**Calculated surface energy, density of states near the Fermi level, band gap and mean nearest-neighbour distance for films with (11-20) faces**

The following table gathers the surface energy, density of states near the Fermi level, band gap and mean nearest-neighbour distance of 15 films with (11-20) faces. All values come from calculations with LDA, carried out in SIESTA.

```
crystal         crystal structure    film  surface energy (J/m²)  DOS within 0.2 eV of the Fermi level (states/eV per atom)  band gap (eV)  mean nearest-neighbour distance (Å)
Mg(11-20)                    R-3m   9.6 Å                   0.94                                                      0.491            0.0                                 3.09
Bi(11-20)                    R-3m   4.5 Å                   0.43                                                      0.322            0.0                                 3.03
GeSnSb2(11-20)                R3m   4.8 Å                   0.42                                                      0.327            0.0                                 2.81
AuSn(11-20)             NiAs type   8.6 Å                   1.03                                                      0.408            0.0                                 2.79
CdSnAs2(11-20)               R-3m   6.0 Å                   0.87                                                      0.780            0.0                                 2.68
AuPt(11-20)               WC type  12.5 Å                   2.13                                                      0.576            0.0                                 2.68
CaSiGe(11-20)                 R3m  11.7 Å                   1.10                                                      0.253            0.0                                 2.59
LiIr(11-20)               WC type   6.6 Å                   2.66                                                      0.941            0.0                                 2.54
Al3Ir(11-20)             P6_3/mmc  10.7 Å                   1.58                                                      0.225            0.0                                 2.47
TiS(11-20)                WC type   6.4 Å                   2.19                                                      0.921            0.0                                 2.38
CoNi(11-20)               WC type   4.9 Å                   3.48                                                      1.484            0.0                                 2.35
CoCu(11-20)               WC type   7.4 Å                   2.90                                                      1.141            0.0                                 2.33
BeGeAs2(11-20)                R3m   5.7 Å                   1.04                                                      0.256            0.0                                 2.27
ZnSnN2(11-20)               P-6m2   7.3 Å                   1.25                                                      0.232            0.0                                 2.05
Ti2C(11-20)                  R-3m   7.7 Å                   3.48                                                      0.979            0.0                                 2.04
```

The table suggests that the mean nearest-neighbour distance generally runs against the surface energy: crystals whose surface energy is higher mostly have a mean nearest-neighbour distance that is smaller. The tendency does not hold for LiIr(11-20) and BeGeAs2(11-20). With a higher surface energy (2.66 J/m² against 1.04 J/m²), LiIr(11-20) still has a larger mean nearest-neighbour distance (2.54 Å against 2.27 Å). The mean nearest-neighbour distance ranges from 2.04 Å for Ti2C(11-20) up to 3.09 Å for Mg(11-20).